Calculated ionisation energy, electron affinity and band gap of films that contain oxygen

For 9 films that contain oxygen, the table gives the ionisation energy, electron affinity and band gap, as calculated with HSEsol in VASP 6.6.1. All structures were first relaxed with PBEsol.

```
crystal         crystal structure    film  ionisation energy (eV)  electron affinity (eV)  band gap (eV)
Cu2O(111)                   Pn-3m  12.2 Å                     5.7                    3.90           1.85
HfTiO4(010)              P2_12_12  10.2 Å                     7.9                    3.43           4.46
TiO2(100)                P4_2/mnm  13.8 Å                     8.7                    5.00           3.70
TaInO4(001)                  P2/c   7.8 Å                     7.8                    3.55           4.22
CuAgO(100)                 P4_322  13.2 Å                     6.3                    5.52           0.77
Zn3CdO4(11-20)               P3m1   4.9 Å                     7.0                    4.20           2.79
ZrTiO4(100)                 I-4m2   3.9 Å                     8.3                    3.05           5.28
AlGaCu2O4(001)               Pnnm   5.8 Å                     5.8                    3.23           2.57
GaCuO2(11-20)            P6_3/mmc   5.9 Å                     5.9                    3.63           2.22
```

Ionisation energy: maximum 8.7 eV (TiO2(100)), minimum 5.7 eV (Cu2O(111)). In most cases, the crystal with the higher ionisation energy also has the larger band gap. An exception: the ionisation energy of TiO2(100) is higher than that of HfTiO4(010) (8.7 eV against 7.9 eV), but its band gap is smaller (3.70 eV against 4.46 eV). Average ionisation energy of the 4 crystals that contain copper: 5.9 eV. Of the others: 7.9 eV.